# Maximum atomic spin moment and density of states near the Fermi level in point defects in crystals that contain chromium

For 12 point defects in crystals that contain chromium I computed the maximum atomic spin moment and density of states near the Fermi level using r2SCAN as implemented in the unnamed plane-wave code. The values are collected below. I used structures relaxed with PBEsol as input for these calculations.

```
crystal,crystal structure,defect,max. spin moment of an atom (μB),DOS within 0.4 eV of the Fermi level (states/eV per atom)
CrAu7,Fm-3m,"Au-on-Cr antisite, cell of 32 atoms",3.8,0.296
Cr2FeS4,spinel,"Cr vacancy, cell of 27 atoms",3.3,0.273
CrNiSe2,P-3m1,"S-doped, cell of 36 atoms",3.0,0.328
Cr5P4I4,P3m1,"Te-doped, cell of 26 atoms",2.8,0.267
ThCr2Si2,I4/mmm,"Hf-doped, cell of 25 atoms",2.7,0.487
Nb3CrS6,P6_322,"Nb vacancy (site 1 of 2), cell of 39 atoms",2.7,0.187
Zr4CrN5,Immm,"Zr vacancy (site 1 of 2), cell of 29 atoms",2.6,0.239
ZrTi3CrN5,I4mm,16.7% Sn,2.4,0.428
ZrTi2Cr2N5,R3m,20% C,2.3,0.225
CrCo3Si4,R3,"Si vacancy (next to 6 Co, 1 Cr and 6 Si), cell of 31 atoms",2.2,0.465
CrW2MoN4,Cm,"C-doped, cell of 24 atoms",2.0,0.451
Sr2CrO4,I4/mmm,"Al-doped, cell of 35 atoms",1.5,0.316
```

Knowing the maximum atomic spin moment of a crystal in this table tells me little about its density of states near the Fermi level. In this set the density of states near the Fermi level is lowest for the Nb vacancy in Nb3CrS6 (0.187 states/eV per atom) and highest for Hf-doped ThCr2Si2 (0.487 states/eV per atom).